### Band gaps in crystals that contain indium

This table reports calculated band gaps for 11 crystals that contain indium. The calculations used PBEsol in Quantum ESPRESSO. Before these calculations, all structures were relaxed with PBE. Unlike the other quantities, the mean atomic mass is obtained from the formula rather than from the calculations.

```json
[
  {"crystal": "AlGa2InSe6", "structure": "R3", "mean atomic mass (u)": 75.51, "band gap (eV)": 0.00},
  {"crystal": "InPt2", "structure": "cubic Laves", "mean atomic mass (u)": 168.33, "band gap (eV)": 0.00},
  {"crystal": "ZrHfIn2Si2", "structure": "P-3m1", "mean atomic mass (u)": 92.59, "band gap (eV)": 0.00},
  {"crystal": "In3Cu4Sn", "structure": "Pmm2", "mean atomic mass (u)": 89.67, "band gap (eV)": 0.00},
  {"crystal": "In2AsP", "structure": "R3m", "mean atomic mass (u)": 83.88, "band gap (eV)": 0.00},
  {"crystal": "NaInTe2", "structure": "I4/mcm", "mean atomic mass (u)": 98.25, "band gap (eV)": 0.56},
  {"crystal": "ScInBN3", "structure": "P-3m1", "mean atomic mass (u)": 35.43, "band gap (eV)": 0.64},
  {"crystal": "Al2In3BN6", "structure": "P31m", "mean atomic mass (u)": 41.11, "band gap (eV)": 0.73},
  {"crystal": "ScGaInN3", "structure": "P-3m1", "mean atomic mass (u)": 45.25, "band gap (eV)": 0.84},
  {"crystal": "ScAlGa4In2O12", "structure": "P1", "mean atomic mass (u)": 38.62, "band gap (eV)": 1.69},
  {"crystal": "ScInF6", "structure": "P-3m1", "mean atomic mass (u)": 34.22, "band gap (eV)": 3.63}
]
```

Averaged over the 4 crystals that contain scandium, the band gap is 1.70 eV. For the remaining crystals, the mean is 0.18 eV. Crystals with a higher mean atomic mass tend to have a smaller band gap. NaInTe2 and AlGa2InSe6 depart from this tendency. NaInTe2 has the higher mean atomic mass (98.25 u against 75.51 u), yet its band gap (0.56 eV) is larger than that of AlGa2InSe6 (0.00 eV).